This entry collects density, formation energy and volume per atom of 9 crystals that contain silicon. We calculated everything with OFR2, using VASP.

```
crystal,density (g/cm³),formation energy (eV/atom),volume per atom (Å³)
Re3Si (Pm-3n),17.30,0.25,14.08
Zn2Si (antifluorite),5.37,0.12,16.37
WMoSi2Ge2 (Amm2),9.42,-0.17,14.14
BaMgSi3 (I-4m2),3.72,-0.19,21.95
Be2SiGeAs2P2 (P1),3.80,-0.29,18.06
Mo3Si (Pm-3n),9.07,-0.31,14.45
PdPtSiGe (Pmn2_1),10.79,-0.54,15.47
CoSi (P2_13),6.88,-0.58,10.50
SnSiO4 (P4_122),2.64,-1.90,22.10
```

Of all crystals in the table, SnSiO4 has the largest volume per atom (22.10 Å³) and CoSi the smallest volume per atom (10.50 Å³). There is a general tendency for a larger volume per atom to come with a lower density. Compare PdPtSiGe with CoSi: volume per atom is 15.47 Å³ and 10.50 Å³, density is 10.79 g/cm³ and 6.88 g/cm³. So PdPtSiGe has the larger volume per atom but the higher density. The higher density of PdPtSiGe comes from heavier atoms: 101 u on average for PdPtSiGe, 44 u for CoSi. That outweighs its larger volume per atom, since density is mean atomic mass over volume per atom. For Re3Si and WMoSi2Ge2 the volume per atom is close, 14.08 Å³ against 14.14 Å³. The density is not: 17.30 g/cm³ against 9.42 g/cm³.